The table below lists the lattice parameter b and maximum atomic spin moment of 6 crystals of space group I4/mmm. I calculate all values with PBEsol in GPAW.

| crystal | b (Å) | max. spin moment of an atom (μB) |
|---|---|---|
| K2CuF4 | 5.737 | 0.4 |
| MnCd2O4 | 5.156 | 2.5 |
| Na2MnF4 | 5.856 | 4.4 |
| Rb2MnF4 | 5.984 | 4.4 |
| Cs2MnF4 | 6.121 | 4.4 |
| K2MnF4 | 5.906 | 4.4 |

The lattice parameter b ranges from 5.156 Å for MnCd2O4 up to 6.121 Å for Cs2MnF4. As a rule, though not a strict one, a crystal with a larger maximum atomic spin moment also has a larger lattice parameter b. Against this tendency, MnCd2O4 has a larger maximum atomic spin moment than K2CuF4 (2.5 μB against 0.4 μB) and yet a smaller lattice parameter b (5.156 Å against 5.737 Å).